## Density, formation energy and mean nearest-neighbour distance of crystals of space group P-6m2

Calculations with AM05, run in SIESTA, supplied the density, formation energy and mean nearest-neighbour distance of the 8 crystals of space group P-6m2 collected in the table below. The mean atomic mass listed in the table is not a result of the calculations. It follows directly from the chemical formula.

| crystal | density (g/cm³) | formation energy (eV/atom) | mean nearest-neighbour distance (Å) | mean atomic mass (u) |
|---|---|---|---|---|
| ScAlIn2O6 | 5.5 | -2.464 | 2.01 | 40 |
| ScV2IN2 | 6.1 | -0.899 | 2.14 | 50 |
| Ta2NbCN2 | 12.7 | -1.118 | 2.21 | 82 |
| Ru3Si2 | 8.2 | -0.139 | 2.42 | 72 |
| InNi9Sn2 | 9.1 | 0.391 | 2.47 | 73 |
| Cu2TeSe | 7.5 | 0.062 | 2.61 | 83 |
| TaInSe2 | 8.0 | -0.659 | 2.69 | 113 |
| GaAg2Au | 12.0 | -0.050 | 2.81 | 121 |

At one end of the range stands InNi9Sn2, whose formation energy of 0.391 eV/atom is the highest here. At the other end is ScAlIn2O6, with -2.464 eV/atom. As a rule, crystals with a larger mean nearest-neighbour distance here also have a higher formation energy, though the pattern is not without exceptions. The comparison between TaInSe2 and InNi9Sn2 breaks the pattern. The mean nearest-neighbour distance is 2.69 Å for TaInSe2 and 2.47 Å for InNi9Sn2, but the formation energy of TaInSe2, -0.659 eV/atom, is lower than the 0.391 eV/atom found for InNi9Sn2.